# Defect formation energy and outward shift of the neighbours calculated for silicon vacancies

The table below lists the defect formation energy and outward shift of the neighbours of 12 silicon vacancies. All values were calculated with PET-OMAD-S in UPET 0.3.1.

| crystal | crystal structure | defect | defect formation energy (eV) | mean outward shift of neighbours (Å) |
|---|---|---|---|---|
| HgSiSeC | – | Si vacancy, sheet, cell of 35 atoms | 0.5 | 0.63 |
| TiSi | Cmmm | Si vacancy, cell of 31 atoms | 0.7 | -0.01 |
| NbW2Si6 | C222 | Si vacancy (next to 3 Nb, 5 Si and 2 W), cell of 35 atoms | 1.5 | -0.03 |
| Ti5V3Si8 | Cmmm | Si vacancy (next to 4 Si, 6 Ti and 2 V), cell of 31 atoms | 1.9 | -0.01 |
| SiSn | R3m | Si vacancy (site 2 of 5), cell of 29 atoms | 2.0 | -0.34 |
| ZrTiSi2 | Pmn2_1 | Si vacancy (next to 2 Si, 4 Ti and 3 Zr), cell of 31 atoms | 2.6 | -0.01 |
| Si2Ge | P3m1 | Si vacancy (site 3 of 8), cell of 35 atoms | 2.6 | -0.42 |
| NbSi2 | I4/mmm | Si vacancy, cell of 26 atoms | 2.7 | 0.02 |
| SiC | Amm2 | Si vacancy (next to 3 C), +3% biaxial strain in the (001) plane, cell of 31 atoms | 4.7 | 0.24 |
| Si8GeC7 | Pm | Si vacancy (site 4 of 8), cell of 31 atoms | 5.8 | 0.28 |
| Si5SnC6 | Cm | Si vacancy (site 1 of 5), cell of 35 atoms | 7.0 | -0.05 |
| Si3Ge2O10 | Imm2 | Si vacancy (site 1 of 2), cell of 29 atoms | 12.0 | -0.32 |

The outward shift of the neighbours ranges from -0.42 Å for the Si vacancy in Si2Ge to 0.63 Å for the Si vacancy in HgSiSeC. Knowing the outward shift of the neighbours of a crystal in this table says little about its defect formation energy. Of the crystals in the table, 4 contain carbon. Their mean outward shift of the neighbours is 0.28 Å, while the remaining crystals average -0.14 Å. The energies listed assume neutral defects and atoms exchanged with the pure elements.